Crystals that contain tin and their calculated Fermi velocity, formation energy, density and volume per atom

This table gives the Fermi velocity, formation energy, density and volume per atom of 11 crystals that contain tin, as obtained from rev-vdW-DF2 calculations carried out in VASP.

```
crystal           mean Fermi velocity (×10⁵ m/s)  formation energy (eV/atom)  density (g/cm³)  volume per atom (Å³)
SiSnN2 (P-6m2)                               4.2                        0.51            4.989                14.546
SiSn2Pb (R3m)                                6.0                        0.27            5.891                33.310
SnSe (NiAs type)                             6.1                       -0.41            5.930                27.678
CdSnTeS (Amm2)                               4.7                       -0.36            6.059                26.776
SnPbPF (Amm2)                                4.8                       -0.67            6.716                23.234
Sn2TeSe (P4mm)                               6.1                        0.08            6.748                27.315
GeSnPbC (R3m)                                4.9                        0.81            7.034                24.229
SnC (rock salt)                              6.9                        1.20            7.916                13.710
SnPbSbH (Amm2)                              10.1                        0.28            7.991                23.309
CuAgSn2 (P4mm)                               8.8                        0.07            8.265                20.535
CuPd2Sn (P-6m2)                              6.3                       -0.14            9.047                18.130
```

- In most cases, a higher density goes together with a higher Fermi velocity.
- GeSnPbC is an exception to this trend: its density is higher than that of SnSe (7.034 g/cm³ against 5.930 g/cm³), yet its Fermi velocity is lower (4.9 ×10⁵ m/s against 6.1 ×10⁵ m/s).
- The Fermi velocity ranges from 4.2 ×10⁵ m/s for SiSnN2 to 10.1 ×10⁵ m/s for SnPbSbH.
- The density hardly distinguishes SnC (7.916 g/cm³) from SnPbSbH (7.991 g/cm³), but the Fermi velocity does: 6.9 ×10⁵ m/s against 10.1 ×10⁵ m/s.